### Calculated minimum optical phonon frequency, volume per atom and longitudinal speed of sound for crystals of space group P6/mmm

Using SevenNet with SevenNet-l3i5, we calculated the minimum optical phonon frequency, volume per atom and longitudinal speed of sound of 15 crystals of space group P6/mmm. The table summarises these values.

| crystal | min. optical phonon at Γ (cm⁻¹) | volume per atom (Å³) | longitudinal speed of sound (km/s) |
|---|---|---|---|
| TiCo6Si6 | 24 | 11.77 | 7.30 |
| ZrRu3B2 | 26 | 12.81 | 6.40 |
| ZrRh3B2 | 60 | 12.86 | 5.94 |
| ZrIr3B2 | -27 | 13.21 | 5.12 |
| LaCo3Si2 | 52 | 14.60 | 5.82 |
| LaFe3Si2 | 61 | 14.70 | 5.36 |
| SrHfCu10 | 44 | 14.83 | 4.33 |
| Ni3CuSn2 | 81 | 16.50 | 4.57 |
| Ti | 31 | 17.01 | 5.00 |
| Ni3AuSn2 | 48 | 17.24 | 4.15 |
| InNi3Sn2 | 40 | 17.56 | 4.34 |
| FeCoSn2 | 45 | 17.59 | 4.45 |
| Ni3Sn2Sb | -31 | 17.91 | 4.22 |
| FePdSn2 | 15 | 19.88 | 4.03 |
| IrPb | 23 | 22.12 | 3.22 |

The longitudinal speed of sound ranges from 3.22 km/s for IrPb up to 7.30 km/s for TiCo6Si6. There is a general tendency for the volume per atom to be smaller in crystals whose longitudinal speed of sound is higher. Not every pair follows this. Although Ti has a higher longitudinal speed of sound than SrHfCu10 (5.00 km/s against 4.33 km/s), its volume per atom is larger (17.01 Å³ against 14.83 Å³).

The negative values in the phonon table should not be read literally. They represent imaginary frequencies, which signal that this form of the structure is not stable.